Volume per atom, density and formation energy for crystals that contain hafnium

This table collects calculated volume per atom, density and formation energy for 10 crystals that contain hafnium, obtained with PBE+D3(BJ) as implemented in GPAW.

```
crystal,volume per atom (Å³),density (g/cm³),formation energy (eV/atom)
HfSeS (C2/m),22.94,6.98,-1.52
Hf4Se3S5 (Cm),22.63,6.79,-1.56
Hf2Pt2Se7S (P3m1),22.19,8.31,-0.88
HfVCl8 (P2),25.50,3.34,-1.58
HfPtS4 (C2/m),20.14,6.89,-0.98
HfSbCl (P3m1),23.12,8.04,-0.89
HfTiSe2S2 (Pm),21.15,5.87,-1.38
HfTaW2S8 (P-6m2),18.66,7.29,-1.10
Hf2TeSe2S (Cm),25.06,7.45,-1.29
HfGeTe4 (Cmc2_1),27.98,7.53,-0.47
```

At 27.98 Å³, the volume per atom of HfGeTe4 is the largest in the table, while HfTaW2S8 has the smallest, 18.66 Å³. Sorting the entries by volume per atom gives no recognizable pattern in the density. Density equals the mean atomic mass divided by the volume per atom. With mass in u and volume in Å³, multiplying by 1.6605 gives g/cm³. Averaged over the 7 crystals that contain sulfur, the volume per atom is 21.82 Å³, compared with 25.53 Å³ for the rest.